Formation energy, band gap and volume per atom of crystals that contain sodium

This table covers 14 crystals that contain sodium. For each crystal it gives formation energy, band gap and volume per atom. The values come from PBE calculations run in Quantum ESPRESSO 7.5.

| crystal | structure | formation energy (eV/atom) | band gap (eV) | volume per atom (Å³) |
|---|---|---|---|---|
| NaYO2 | R-3m | -2.7824 | 4.289 | 14.12 |
| NaTaO3 | R3c | -2.6471 | 2.746 | 12.22 |
| NaAlMo2O8 | P2 | -2.1256 | 2.318 | 11.18 |
| Na2NiF6 | Fm-3m | -2.1023 | 1.597 | 12.80 |
| NaTiAgWO6 | R3 | -2.0566 | 1.793 | 11.86 |
| Na3LiI4 | P-43m | -1.3255 | 3.831 | 42.51 |
| CsRbNa2H4O4 | Cm | -1.2475 | 2.456 | 18.62 |
| NaAgCl2 | P4/mmm | -1.1519 | 1.358 | 22.50 |
| NaAgCl2 | P3m1 | -1.1438 | 1.973 | 22.64 |
| NaVS2 | R3m | -1.0177 | 0.000 | 18.40 |
| NaBiS2 | Fdd2 | -0.7341 | 1.217 | 24.53 |
| NaLiMn2Se4 | Pm | -0.5669 | 0.000 | 23.86 |
| NaAgO | half-Heusler | -0.5026 | 0.000 | 15.48 |
| NaPb | CsCl type | -0.1236 | 0.000 | 28.91 |

As a rule, the volume per atom is larger in crystals whose formation energy is higher. Compare NaAgO with Na3LiI4. The formation energy is -0.5026 eV/atom for NaAgO and -1.3255 eV/atom for Na3LiI4, so it is higher for NaAgO. The volume per atom is 15.48 Å³ for NaAgO and 42.51 Å³ for Na3LiI4, which is smaller for NaAgO.

The largest volume per atom in the table is that of Na3LiI4, 42.51 Å³. The smallest is that of NaAlMo2O8, 11.18 Å³. The mean volume per atom is 13.91 Å³ for the 6 crystals that contain oxygen and 24.52 Å³ for all others.